Values of mean nearest-neighbour distance, density of states near the Fermi level and density calculated for crystals that contain platinum

Calculated values of mean nearest-neighbour distance, density of states near the Fermi level and density for 14 crystals that contain platinum are collected in the table. All calculations used rVV10 and were run in the unnamed code.

| crystal | structure | mean nearest-neighbour distance (Å) | DOS within 0.2 eV of the Fermi level (states/eV per atom) | density (g/cm³) |
|---|---|---|---|---|
| NbPtSe4 | P2/m | 2.60 | 0.6 | 7.18 |
| PtWTe4 | P2/m | 2.75 | 0.6 | 8.92 |
| NbPt2S6 | C2/m | 2.44 | 0.6 | 6.03 |
| NbPtSe2S2 | C2/m | 2.52 | 0.6 | 6.40 |
| PtMoSe4 | P-6m2 | 2.59 | 0.6 | 7.61 |
| PtWSe2S2 | P2/m | 2.50 | 0.6 | 7.80 |
| CdPtSb3 | I4mm | 2.85 | 0.5 | 8.65 |
| PtWS4 | P2/m | 2.44 | 0.5 | 7.12 |
| VPt2S6 | C2/m | 2.42 | 0.5 | 5.86 |
| VPtSe2S2 | C2/m | 2.46 | 0.4 | 6.35 |
| HfPtSi2 | Pmn2_1 | 2.61 | 0.3 | 11.20 |
| HfPtTe2Se2 | P2/m | 2.69 | 0.3 | 7.95 |
| ZrPtAs2Br2 | Pm | 2.66 | 0.3 | 6.88 |
| HfPtTe2Se2 | P3m1 | 2.71 | 0.2 | 8.12 |

Among these crystals, the mean nearest-neighbour distance is largest for CdPtSb3 (2.85 Å) and smallest for VPt2S6 (2.42 Å). Crystals with a larger mean nearest-neighbour distance tend to have a higher density as well.

ZrPtAs2Br2 is an exception: its mean nearest-neighbour distance is larger than that of PtWSe2S2 (2.66 Å against 2.50 Å), yet its density is lower (6.88 g/cm³ against 7.80 g/cm³). Another counterexample concerns HfPtTe2Se2 (P3m1) and HfPtSi2. Although HfPtTe2Se2 (P3m1) has the larger mean nearest-neighbour distance of the two (2.71 Å versus 2.61 Å), its density is lower (8.12 g/cm³ versus 11.20 g/cm³). The mean nearest-neighbour distance is 2.60 Å for NbPtSe4 and 2.61 Å for HfPtSi2, nearly equal, whereas the density is clearly different at 7.18 g/cm³ and 11.20 g/cm³ respectively.

Some of the crystals considered exist only on paper, and calculations of this kind cannot show whether all of them can be made.